**Results for films that contain oxygen: electron affinity, minimum direct gap and surface energy**

The table lists the electron affinity, minimum direct gap and surface energy of 14 films that contain oxygen, which I calculated with LDA in the unnamed plane-wave code.

| crystal | crystal structure | film | electron affinity (eV) | minimum direct gap (eV) | surface energy (J/m²) |
|---|---|---|---|---|---|
| Ag2O(111) | Pn-3m | 8.0 Å | 4.761 | 0.7 | 0.74 |
| CeO2(100) | I4_1/amd | 4.2 Å | 4.001 | 1.7 | 0.81 |
| MgV2O6(110) | C2/m | 9.6 Å | 5.149 | 2.5 | 0.86 |
| GaCuO2(10-10) | P6_3/mmc | 5.1 Å | 4.461 | 1.5 | 0.92 |
| La3LuO6(010) | Cm | 3.8 Å | 1.690 | 2.9 | 1.01 |
| LaYO3(11-20) | P-3m1 | 3.8 Å | 1.807 | 2.9 | 1.20 |
| Mg2ZnCdO4(11-20) | P3m1 | 8.2 Å | 4.293 | 1.6 | 1.23 |
| Sr2HfSnO6(100) | I4/m | 5.6 Å | 2.698 | 3.1 | 1.30 |
| Ga2O3(001) | C2/m | 11.2 Å | 5.788 | 1.3 | 1.44 |
| TiO2(001) | rutile | 8.8 Å | 4.153 | 2.5 | 1.50 |
| SnSiO4(010) | Cmmm | 15.9 Å | 5.753 | 1.7 | 1.51 |
| HfO2(100) | P4_2/nmc | 19.5 Å | 2.179 | 3.7 | 1.61 |
| Li2SiO3(110) | Cmc2_1 | 13.7 Å | 2.634 | 4.7 | 1.82 |
| ScInO3(10-11) | R-3 | 13.2 Å | 4.023 | 2.6 | 1.89 |

Crystals with a larger electron affinity mostly have a smaller minimum direct gap. MgV2O6(110) and Mg2ZnCdO4(11-20) go against this. MgV2O6(110) has the larger electron affinity of the two (5.149 eV against 4.293 eV), but its minimum direct gap of 2.5 eV is larger than the 1.6 eV of Mg2ZnCdO4(11-20). At the top of the range in electron affinity is Ga2O3(001) with 5.788 eV, at the bottom La3LuO6(010) with 1.690 eV.